### Density and band gap of crystals that contain magnesium

For 13 crystals that contain magnesium, density and band gap were calculated with r2SCAN using the unnamed plane-wave code. The results are given below.

| crystal | structure | density (g/cm³) | band gap (eV) |
|---|---|---|---|
| MgZn3Sb2S | P4/mmm | 4.910 | 0.000 |
| LaMg2In9 | P-3m1 | 6.651 | 0.000 |
| MgZrN2 | R-3m | 5.198 | 1.454 |
| Mg5Sn2O7 | C2/m | 4.499 | 1.342 |
| Mg3Zn2O5 | Immm | 4.976 | 3.419 |
| MgSb2 | I4/mcm | 5.820 | 0.000 |
| Mg4Zn3O7 | C2/m | 5.072 | 2.964 |
| MgGaInTe4 | I-4 | 4.998 | 1.795 |
| MgCd5Te4Se2 | P3m1 | 5.292 | 0.914 |
| Mg6Zn2GaN | P4/mmm | 2.974 | 0.000 |
| Sr3MgNb2O9 | P-3m1 | 5.316 | 3.280 |
| MgZn3O4 | I-42m | 5.005 | 1.843 |
| MgCd4O5 | Cm | 6.022 | 0.549 |

The values of density and band gap in the table are not related in a clear way. Mean density: 4.587 g/cm³ for the 5 crystals that contain zinc, 5.474 g/cm³ for the remaining crystals.

Calculations of this kind do not show whether all of these crystals can be made. Some of them exist only on paper.